Volume per atom, effective hole mass and density of crystals of three elements

Here you will find calculated values of the volume per atom, effective hole mass and density for 10 crystals of three elements. The calculations were done with PBEsol in the unnamed code.

\begin{tabular}{lrrr}
\hline
crystal & volume per atom (Å³) & hole mass (mₑ) & density (g/cm³) \\
\hline
Sc2ReO5 (P4/n) & 10.867 & 1.683 & 6.80 \\
TiNiGe (half-Heusler) & 14.575 & 0.872 & 6.81 \\
ZnGeO2 (R-3m) & 11.294 & 0.674 & 6.25 \\
BiVO4 (P4/nbm) & 12.470 & 0.431 & 7.19 \\
HfSiO4 (Cmmm) & 10.148 & 1.713 & 7.38 \\
GeSnO4 (P6\_3) & 20.443 & 3.276 & 3.46 \\
MgCd3Se4 (P-43m) & 27.610 & 0.242 & 5.09 \\
MgHgS2 (I-42d) & 23.847 & 0.457 & 5.03 \\
Al5As4P (Cm) & 22.337 & 0.257 & 3.46 \\
Ta3Al3N8 (Pm) & 13.200 & 2.842 & 6.61 \\
\hline
\end{tabular}

In most cases, a crystal whose density is higher has a volume per atom that is smaller, although there are exceptions. Not every pair follows the trend. TiNiGe, whose density is higher than that of ZnGeO2 (6.81 g/cm³ versus 6.25 g/cm³), has a volume per atom of 14.575 Å³, which is larger than the 11.294 Å³ found for ZnGeO2. TiNiGe is denser than ZnGeO2 even though its volume per atom is larger. The reason is that its atoms are heavier on average, 59.7 u against 42.5 u.